This table holds minimum optical phonon frequency, formation energy and maximum zone-centre phonon frequency without LO shift of 9 crystals that contain silicon. None of it is measured. I calculated everything with PBEsol in VASP 6.6.1.

| crystal | structure | min. optical phonon at Γ (cm⁻¹) | formation energy (eV/atom) | max. phonon at Γ, no LO shift (cm⁻¹) |
|---|---|---|---|---|
| Si3GeO8 | C2 | 53 | -2.580 | 1162.9 |
| SiGeP2O | Cc | 81 | -0.606 | 832.1 |
| Ni2RuSi6 | P-3m1 | 78 | -0.435 | 398.2 |
| NiSi | P4/mmm | 193 | -0.390 | 271.3 |
| Si3Ge5Sn2 | C2 | 80 | 0.036 | 389.0 |
| Pt3Si2 | P-3m1 | 71 | -0.553 | 340.7 |
| NbRuSi | half-Heusler | 203 | -0.328 | 268.4 |
| TaNbW2Si8 | Cmm2 | 104 | -0.496 | 407.3 |
| Zr2TiSiO8 | I-4m2 | 107 | -3.257 | 947.8 |

Where the maximum zone-centre phonon frequency without LO shift is higher, the formation energy is mostly lower. Compare Ni2RuSi6 and Pt3Si2. The maximum zone-centre phonon frequency without LO shift of Ni2RuSi6 is higher (398.2 cm⁻¹ against 340.7 cm⁻¹), but its formation energy, -0.435 eV/atom, is higher than that of Pt3Si2, -0.553 eV/atom. The tendency fails likewise for Si3Ge5Sn2 and NiSi. Of the two, Si3Ge5Sn2 has the higher maximum zone-centre phonon frequency without LO shift (389.0 cm⁻¹ versus 271.3 cm⁻¹), but its formation energy is higher, at 0.036 eV/atom versus -0.390 eV/atom. The formation energy is highest for Si3Ge5Sn2, with 0.036 eV/atom, and lowest for Zr2TiSiO8, with -3.257 eV/atom. Averaged over the 3 crystals that contain oxygen, the formation energy is -2.148 eV/atom. For the others it is -0.361 eV/atom.